In a series of VASP calculations with PBEsol, the formation energy, mean nearest-neighbour distance and density were determined for 10 crystals of four elements, and the table summarizes the outcome. The mean atomic mass in the table is not a result of the calculations but follows directly from the chemical formula.

| crystal | structure | mean atomic mass (u) | formation energy (eV/atom) | mean nearest-neighbour distance (Å) | density (g/cm³) |
|---|---|---|---|---|---|
| RbLiNb2O6 | R32 | 37.4 | −2.535 | 2.1007 | 5.050 |
| CaGeBP | P4/nmm | 38.6 | −0.278 | 2.2292 | 3.615 |
| W2MoSnO8 | Immm | 59.2 | −1.869 | 1.9871 | 8.546 |
| InSnBrO3 | Pmmm | 60.2 | −1.098 | 2.1155 | 6.325 |
| Mg2Mn3AlSe8 | R-3m | 62.3 | −0.664 | 2.5432 | 4.727 |
| SrTaNO2 | Pmm2 | 62.9 | −2.463 | 2.1310 | 7.974 |
| LiLaSnP2 | Pmmm | 65.3 | −0.795 | 2.6601 | 5.304 |
| ZrTi3Pd4Sn4 | P-43m | 94.6 | −0.674 | 2.6636 | 7.991 |
| Hf2TaNbGe4 | Pmmm | 115.2 | −0.354 | 2.6595 | 11.084 |
| Au2HgSnSe4 | I-42m | 128.6 | −0.103 | 2.5846 | 7.843 |

Of all the crystals listed, ZrTi3Pd4Sn4 shows the largest mean nearest-neighbour distance (2.6636 Å) and W2MoSnO8 the smallest (1.9871 Å). The mean nearest-neighbour distance and the mean atomic mass broadly rise together: crystals whose mean nearest-neighbour distance is larger usually also have a higher mean atomic mass. Not all crystals follow the trend, as CaGeBP and InSnBrO3 show. The mean nearest-neighbour distance is larger for CaGeBP (2.2292 Å versus 2.1155 Å), but the mean atomic mass of CaGeBP, 38.6 u, is lower than that of InSnBrO3, 60.2 u. A second departure from this tendency appears for LiLaSnP2 and Au2HgSnSe4: although LiLaSnP2 has the larger mean nearest-neighbour distance (2.6601 Å against 2.5846 Å), its mean atomic mass of 65.3 u is lower than the 128.6 u found for Au2HgSnSe4.